## Results for films that contain aluminium: work function and mean nearest-neighbour distance

We calculated work function and mean nearest-neighbour distance for 20 films that contain aluminium. All values come from PBE calculations carried out in the unnamed code.

\begin{tabular}{lrrrr}
\hline
crystal & crystal structure & film & work function (eV) & mean nearest-neighbour distance (Å) \\
\hline
Al3Cu2Au(001) & – & 13 Å, Au at the surface & 4.62 & 2.54 \\
Al3Ag(010) & – & 12 Å, Ag at the surface & 4.21 & 2.80 \\
Ti2AlN(11-20) & P6\_3/mmc & 6.0 Å & 3.32 & 2.18 \\
TiAl4W(010) & Amm2 & 7.7 Å & 4.34 & 2.69 \\
Al4CoAg(11-20) & R-3m & 4.1 Å & 4.01 & 2.41 \\
Al6Co2Cu4Pt3(001) & – & 13 Å, Co at the surface & 4.17 & 2.49 \\
AlCu3(110) & Fm-3m & 6.2 Å & 4.65 & 2.51 \\
Al5W(10-10) & P6\_322 & 12.8 Å & 4.11 & 2.69 \\
TiAlCu2(110) & P4mm & 10.3 Å & 4.23 & 2.51 \\
MgAl(10-10) & R-3m & 8.8 Å & 3.76 & 2.87 \\
Ti4Al2CN(11-20) & P-3m1 & 4.5 Å & 3.73 & 2.20 \\
TiAl3(100) & I4/mmm & 3.9 Å & 4.18 & 2.69 \\
AlBP2(100) & C2/m & 17.7 Å & 5.24 & 2.02 \\
HfNbAlC(10-10) & P-3m1 & 5.5 Å & 4.24 & 2.32 \\
Al2Cu2Pt(001) & C2/m & 8.9 Å & 3.80 & 2.49 \\
Al3CoNiPt(110) & C2/m & 14.6 Å & 4.52 & 2.46 \\
TiAl4(11-20) & R-3m & 8.8 Å & 3.70 & 2.74 \\
Li5Al4(11-20) & P-3m1 & 8.9 Å & 3.94 & 2.70 \\
TiTaAl4(010) & Amm2 & 5.9 Å & 4.29 & 2.76 \\
Al4CuIr(11-20) & R-3m & 6.2 Å & 4.46 & 2.48 \\
\hline
\end{tabular}

No clear connection between mean nearest-neighbour distance and work function can be seen among these crystals. Among these crystals, AlBP2(100) has the largest work function, 5.24 eV, and Ti2AlN(11-20) has the smallest, 3.32 eV.